# Electronic permittivity, effective hole mass and density of crystals of space group Cm

For each of 11 crystals of space group Cm, the table gives electronic permittivity, effective hole mass and density. These are r2SCAN results obtained with the unnamed code.

```
crystal,electronic relative permittivity,hole mass (mₑ),density (g/cm³)
Al2GaInAsP3,8.74,0.25,3.8
Al2Ga2AsP3,8.68,0.25,3.6
Sc3Ga2InN6,8.38,0.60,6.0
MgCu2SiSe3S,6.89,0.52,4.4
Mg2PbTe2Se,6.31,0.77,4.8
Mg3Be2CdTe6,5.97,0.46,4.5
AlGa3Te2S4,5.67,1.68,4.0
Mg4BeCdTe6,5.61,0.50,4.3
NaYSeS,5.05,0.57,3.8
LuY3O6,4.14,0.97,6.7
YAl2InO6,3.70,1.74,5.2
```

- The electronic permittivity of Al2GaInAsP3, 8.74, is the highest in the table. That of YAl2InO6, 3.70, is the lowest.
- As a tendency, electronic permittivity is lower in crystals whose effective hole mass is larger.
- Sc3Ga2InN6 and Mg3Be2CdTe6 depart from this. The effective hole mass of Sc3Ga2InN6 is larger (0.60 mₑ against 0.46 mₑ), but its electronic permittivity is higher (8.38 against 5.97).
- The mean electronic permittivity is 4.30 among the 3 crystals that contain yttrium and 7.03 among the others.